## Calculated mean nearest-neighbour distance and density of states at the Fermi level of crystals of three elements

For each of 12 crystals of three elements, the mean nearest-neighbour distance and density of states at the Fermi level were calculated with PBE using VASP and are given in the table below.

```
crystal            mean nearest-neighbour distance (Å)  DOS at the Fermi level (states/eV per atom)
LaCuO2 (P3m1)                                     2.25                                        0.163
LaB5C (P4mm)                                      1.81                                        0.207
MgInAg2 (Heusler)                                 2.93                                        0.211
Zr5CN4 (I4/m)                                     2.30                                        0.270
TiNbAl6 (P4/mmm)                                  2.72                                        0.281
LaAuO2 (P-6m2)                                    2.39                                        0.287
NbVN2 (P-6m2)                                     2.12                                        0.304
NbSbSe4 (Cmmm)                                    2.62                                        0.329
BaAg2As2 (I4/mmm)                                 2.87                                        0.437
NbV2C3 (P-3m1)                                    2.12                                        0.509
ZnCuO2 (P3m1)                                     1.97                                        0.687
VRe2Sn (Ama2)                                     2.61                                        0.847
```

The extremes of density of states at the Fermi level are 0.847 states/eV per atom for VRe2Sn and 0.163 states/eV per atom for LaCuO2. The data give no clear link between the mean nearest-neighbour distance and the density of states at the Fermi level. Averaged over the 3 crystals that contain vanadium, the density of states at the Fermi level is 0.553 states/eV per atom. Over the remaining crystals it is 0.319 states/eV per atom.